Calculations with r2SCAN in the unnamed code provide the work function, net spin moment per atom and density of states near the Fermi level of the 13 films with (110) faces that contain palladium shown in the table below. The structures used here are those obtained from a previous relaxation with PBEsol.

```
crystal             crystal structure                    film  work function (eV)  net moment per atom (μB)  DOS within 0.2 eV of the Fermi level (states/eV per atom)
NiPd(110)                           –  8 Å, Ni at the surface                4.86                      0.62                                                       1.20
Ni5Pd3Pt2(110)                      –  9 Å, Pt at the surface                5.31                      0.67                                                       1.14
Ni3Pd(110)                          –  8 Å, Pd at the surface                4.85                      0.69                                                       1.09
Ni6AuPd(110)                        –  8 Å, Au at the surface                5.04                      0.63                                                       1.04
Ni6PdPt(110)                        –  8 Å, Pt at the surface                5.02                      0.72                                                       1.02
Ni5Pd3Ru2(110)                      –  9 Å, Ru at the surface                4.90                      0.98                                                       0.98
NiCuPd2(110)                        –  8 Å, Cu at the surface                4.80                      0.36                                                       0.95
CoNiPd2(110)                     Pmm2                  10.6 Å                4.91                      0.88                                                       0.90
CoPd(110)                        Pmmm                   4.2 Å                4.99                      1.17                                                       0.76
MnFePdSi(110)                   F-43m                   8.2 Å                4.56                      1.37                                                       0.56
Mn2NiPd(110)                        –  8 Å, Mn at the surface                4.53                      2.28                                                       0.54
Mn2FeCoPd2Si2(110)                  –  8 Å, Co at the surface                4.53                      1.35                                                       0.41
Mn2FeCuPd2Si2(110)                  –  8 Å, Cu at the surface                4.64                      1.22                                                       0.40
```

The net spin moment per atom and the density of states near the Fermi level move in opposite directions in most cases, though not in every pair of crystals. Ni3Pd(110) departs from this tendency. Its net spin moment per atom is larger than that of NiCuPd2(110) (0.69 μB against 0.36 μB), yet its density of states near the Fermi level is higher (1.09 states/eV per atom against 0.95 states/eV per atom). The 4 crystals that contain manganese have a mean net spin moment per atom of 1.55 μB, compared with 0.75 μB for the remainder. The net spin moment per atom ranges from 0.36 μB for NiCuPd2(110) to 2.28 μB for Mn2NiPd(110).